Density and density of states near the Fermi level of crystals that contain titanium: calculated values

We calculated the density and density of states near the Fermi level of 11 crystals that contain titanium with PBEsol, using VASP 6.6.1, and collected the results in the table below.

```
crystal,density (g/cm³),DOS within 0.2 eV of the Fermi level (states/eV per atom)
TiNbAl6 (Cmmm),4.0,0.316
Hf2Ti2Si3Ge (Pm),7.9,0.319
Ti2NiSi6 (I4/mmm),4.0,0.467
ScTiCu2 (P4/mmm),6.0,1.104
Ti5Te4 (I4/m),6.7,0.728
Ti2Nb3N5 (I4/mmm),7.3,0.435
HfTi5Si4 (P4/m),5.8,0.775
Ti2ZnPt (P4/mmm),9.8,0.985
TiTa2N3 (P-6),11.5,0.241
TiMo7 (P2/m),9.7,0.537
Ti4Co5Ni (P4/mmm),7.5,1.147
```

The density of states near the Fermi level of Ti2ZnPt (0.985 states/eV per atom) and that of TiMo7 (0.537 states/eV per atom) differed clearly, although their density was nearly the same, at 9.8 g/cm³ and 9.7 g/cm³. The density and the density of states near the Fermi level did not follow each other in any evident way.